Sheets that contain selenium compared by minimum direct gap, layer spacing and energy above the bulk

This table covers 6 sheets that contain selenium. Its columns give the minimum direct gap, layer spacing and energy above the bulk, computed with PBE+D3 using GPAW.

```
crystal	form	minimum direct gap (eV)	layer spacing (Å)	energy above the bulk (J/m²)
Ga2SeS	3 layers	1.47	7.925	0.27
InSe	2 layers	1.05	8.398	0.29
GaInSeS	3 layers	0.80	8.098	0.30
SnSeS	4 layers	0.75	6.104	0.32
SnSe2	2 layers	0.96	6.221	0.32
Sb2TeSe2	2 layers	0.47	9.675	0.35
```

In the table, Ga2SeS has the largest minimum direct gap. That value is 1.47 eV. At the other end sits Sb2TeSe2, with 0.47 eV. Now compare the energy above the bulk with the minimum direct gap. Crystals whose energy above the bulk is higher mostly have a smaller minimum direct gap. This is a tendency, not a strict rule. Not every pair follows this. For SnSe2, the energy above the bulk is 0.32 J/m², above the 0.30 J/m² of GaInSeS. But the minimum direct gap of SnSe2 is 0.96 eV, which is larger than the 0.80 eV of GaInSeS.